The band gaps of crystals with the zinc-blende structure

Calculations with ABINIT at the G0W0@LDA level furnish the band gaps of the 9 crystals with the zinc-blende structure collected in the following table. Structural relaxation had been carried out in advance with r2SCAN. The mean atomic mass is not a result of the calculations but follows directly from the chemical formula.

| crystal | band gap (eV) | mean atomic mass (u) |
|---|---|---|
| SnC | 1.378 | 65.36 |
| ZnTe | 1.945 | 96.49 |
| SiSn | 0.931 | 73.40 |
| ZnSe | 2.010 | 72.18 |
| ZnO | 2.221 | 40.69 |
| MgS | 5.046 | 28.18 |
| ZnS | 3.349 | 48.72 |
| CdS | 2.080 | 72.23 |
| GaP | 2.318 | 50.35 |

At 5.046 eV, the band gap of MgS is the largest in the table, whereas that of SiSn, at 0.931 eV, is the smallest. Taken as a whole, the table shows the mean atomic mass decreasing as the band gap increases, albeit not in every case.

The tendency does not hold for CdS and SnC. Although the band gap of CdS is larger (2.080 eV as against 1.378 eV), its mean atomic mass of 72.23 u is higher than the 65.36 u of SnC. For the other crystals the mean band gap is 1.800 eV, while for the 3 that contain sulfur it is 3.492 eV.